Computed maximum gap near the Fermi level and distance to the site's neighbours across point defects in crystals that contain copper

Calculations with VASP 6.6.1 at the PBEsol level have now been completed for 12 point defects in crystals that contain copper, and the table gives their maximum gap near the Fermi level and distance to the site's neighbours.

| crystal | crystal structure | defect | max. gap near the Fermi level (eV) | mean distance to neighbours (Å) |
|---|---|---|---|---|
| AlCuO2 | R-3m | Li-doped, cell of 28 atoms | 2.10 | 1.849 |
| InCuO2 | P6_3/mmc | Co-doped, cell of 32 atoms | 0.37 | 1.962 |
| Cu2O | P4_2/nnm | P-doped, +0.8% biaxial strain in the (001) plane, cell of 24 atoms | 0.64 | 2.127 |
| Cu4ICl3 | R3m | S-doped, −1% biaxial strain in the (111) plane, cell of 32 atoms | 0.64 | 2.152 |
| Zn2GaCuS4 | I-42m | Si-doped, cell of 32 atoms | 1.14 | 2.293 |
| YCuO2 | R-3m | Pb-doped, cell of 28 atoms | 1.61 | 2.338 |
| Na3CuO2 | Ibam | Cd-doped, cell of 24 atoms | 0.78 | 2.358 |
| CdCu2SnS4 | I-42m | 25% Mg | 0.50 | 2.450 |
| AlCuTeS | I2_12_12_1 | Si-doped, cell of 32 atoms | 0.24 | 2.479 |
| Cu2ZnSnS4 | I-4 | 25% Cl | 0.91 | 2.594 |
| Cu2ZnSnSe4 | I-4 | Cd-doped, +2.4% biaxial strain in the (001) plane, cell of 32 atoms | 0.24 | 2.628 |
| AlCuTe2 | I-42d | Mg-doped, cell of 32 atoms | 1.16 | 2.748 |

Ranked by distance to the site's neighbours, Mg-doped AlCuTe2 stands at the top with 2.748 Å and Li-doped AlCuO2 at the bottom with 1.849 Å. Across these crystals, distance to the site's neighbours does not follow maximum gap near the Fermi level in any obvious way. For the rest of the table the mean distance to the site's neighbours is 2.478 Å, whereas the 5 crystals that contain oxygen average 2.127 Å.